### Results for films with (010) faces: band gap, electron affinity, mean nearest-neighbour distance and surface energy

The values in the table come from PBE calculations in GPAW and give the band gap, electron affinity, mean nearest-neighbour distance and surface energy of 7 films with (010) faces.

```
crystal         crystal structure    film  band gap (eV)  electron affinity (eV)  mean nearest-neighbour distance (Å)  surface energy (J/m²)
Al2GaAsP2(010)               Imm2  17.6 Å          1.020                     4.3                                 2.39                  0.915
YIn2N3(010)                  Immm   9.7 Å          0.352                     3.7                                 2.33                  0.767
HfTiS4(010)                    Pc  18.6 Å          0.700                     5.3                                 2.42                  0.760
Na2S(010)                    Pnma   4.3 Å          1.643                     1.6                                 2.64                  0.299
BaCl2(010)                   Pnma   7.1 Å          5.207                     2.2                                 3.03                  0.246
LiAg3Br4(010)                C2/m   4.1 Å          2.665                     3.6                                 2.46                  0.095
InCuTe2(010)                 C2/m   4.1 Å          1.526                     3.7                                 2.52                  0.071
```

The band gap ranges from 0.352 eV for YIn2N3(010) to 5.207 eV for BaCl2(010). In most cases, a crystal with a larger mean nearest-neighbour distance also has a larger band gap. HfTiS4(010) and Al2GaAsP2(010) go against this tendency: HfTiS4(010) has the larger mean nearest-neighbour distance (2.42 Å against 2.39 Å), yet its band gap is smaller (0.700 eV against 1.020 eV).